# Computed mean nearest-neighbour distance, band gap and density across crystals that contain nitrogen

Below are the mean nearest-neighbour distance, band gap and density for 10 crystals that contain nitrogen, calculated with GFN1-xTB as implemented in tblite.

| crystal | structure | mean nearest-neighbour distance (Å) | band gap (eV) | density (g/cm³) |
|---|---|---|---|---|
| Si5GeN8 | R-3m | 1.8522 | 2.1 | 4.2 |
| B8AsPN6 | Pmm2 | 1.5333 | 0.0 | 2.8 |
| TiSi4GeN8 | Pm | 1.7623 | 1.2 | 3.5 |
| B2PN | Cmm2 | 1.5669 | 0.8 | 2.2 |
| TiSi2N4 | Cc | 1.7631 | 1.1 | 3.7 |
| AlB5P2N4 | P3m1 | 1.6670 | 0.0 | 2.6 |
| B6AsN5 | Amm2 | 1.4912 | 0.0 | 3.0 |
| B6SbP2N3 | P31m | 1.7113 | 0.0 | 4.0 |
| B2PN | Pmc2_1 | 1.7074 | 2.6 | 3.1 |
| Si3N4 | P6_3/m | 1.7756 | 4.9 | 2.9 |

- There is a general tendency for the band gap to be larger where the mean nearest-neighbour distance is larger, with some exceptions.
- The trend breaks for TiSi2N4 relative to B2PN (Pmc2_1), where a larger mean nearest-neighbour distance (1.7631 Å rather than 1.7074 Å) comes with a band gap that is smaller, namely 1.1 eV rather than 2.6 eV.
- B6SbP2N3 versus B2PN (Cmm2) breaks the pattern too. Although B6SbP2N3 is the one with the larger mean nearest-neighbour distance (1.7113 Å, where B2PN (Cmm2) has 1.5669 Å), its band gap is smaller, with 0.0 eV for B6SbP2N3 compared with 0.8 eV for B2PN (Cmm2).
- Splitting the table, the 6 crystals that contain boron come to a mean band gap of 0.6 eV, and the others to 2.3 eV.